For 7 crystals of space group P6_3mc, the mean nearest-neighbour distance and density were calculated with PBE in GPAW 26.7.0, and the table gathers the results.

```
crystal	mean nearest-neighbour distance (Å)	density (g/cm³)
ZrTaAlC	2.39	8.205
HfSi2C3	1.95	6.063
ZnO	2.00	5.481
ZnTe	2.67	5.459
ZrSiC2	1.96	4.412
NaFeN	2.07	3.961
ScAlCO	1.97	3.522
```

In this table, mean nearest-neighbour distance and density show no clear relation. Of all the crystals listed, ZrTaAlC has the highest density (8.205 g/cm³) and ScAlCO the lowest density (3.522 g/cm³). PBE tends to overestimate volumes slightly, and the densities are correspondingly slightly low.